# Calculated band gap and formation energy of crystals that contain caesium

The band gap and formation energy of 8 crystals that contain caesium are shown below. They were computed with VASP at the PBE level.

| crystal | band gap (eV) | formation energy (eV/atom) |
|---|---|---|
| Cs3RbCl4 (Cmmm) | 4.93 | -1.937 |
| Cs2NiAuF6 (Fm-3m) | 0.00 | -1.894 |
| CsLiNb2Se6 (R32) | 0.00 | -0.715 |
| CsRbVF6 (F-43m) | 0.00 | -2.947 |
| CsKAgAuCl6 (F-43m) | 0.00 | -1.041 |
| Cs4PtRuF12 (P-3m1) | 0.00 | -2.268 |
| Cs7K5In2As6 (Pm) | 0.45 | -0.384 |
| CsLiMoO4 (F-43m) | 4.37 | -2.232 |

Cs7K5In2As6 has the highest formation energy in the table (-0.384 eV/atom). The lowest belongs to CsRbVF6 (-2.947 eV/atom). No clear link between the band gap and the formation energy appears in these data. The mean formation energy is -2.370 eV/atom for the 3 crystals that contain fluorine. It is -1.262 eV/atom for the rest.